A comparison of formation energy, volume per atom and density across crystals that contain copper

For 8 crystals that contain copper, the formation energy, volume per atom and density were calculated with PBE using Quantum ESPRESSO 7.5, and the results are gathered in the following table. It should be kept in mind that the mean atomic mass is determined by the formula and is not an outcome of the calculations.

| crystal | formation energy (eV/atom) | mean atomic mass (u) | volume per atom (Å³) | density (g/cm³) |
|---|---|---|---|---|
| Al2Cu (P4/mmm) | -0.0351 | 39.17 | 16.28 | 4.0 |
| Cu2SeO5 (C2/m) | -0.5394 | 35.76 | 13.38 | 4.4 |
| ScInCu2O4 (P2/m) | -1.7289 | 43.86 | 13.62 | 5.3 |
| CuAg3Br2Cl2 (R-3m) | -0.3489 | 77.23 | 22.03 | 5.8 |
| Ga2CuO4 (spinel) | -1.3849 | 38.14 | 10.76 | 5.9 |
| Zn2Cu3 (R-3m) | -0.0071 | 64.28 | 12.83 | 8.3 |
| Co2NiCu (Pmm2) | 0.0940 | 60.03 | 11.16 | 8.9 |
| Cu3Ru (Pmmm) | 0.2107 | 72.93 | 12.53 | 9.7 |

Within this set, Cu3Ru has the highest density, at 9.7 g/cm³, whereas Al2Cu has the lowest density, at 4.0 g/cm³. The volume per atom and the density tend to run in opposite directions here: a larger volume per atom usually goes together with a lower density. An exception can be seen in CuAg3Br2Cl2 compared with Cu2SeO5, since CuAg3Br2Cl2 has a larger volume per atom (22.03 Å³ as opposed to 13.38 Å³) but a higher density (5.8 g/cm³ as opposed to 4.4 g/cm³). In CuAg3Br2Cl2, the atoms take up more room than in Cu2SeO5, yet CuAg3Br2Cl2 is the denser of the two. The explanation lies in the mean atomic mass, which amounts to 77.23 u in CuAg3Br2Cl2 as against 35.76 u in Cu2SeO5.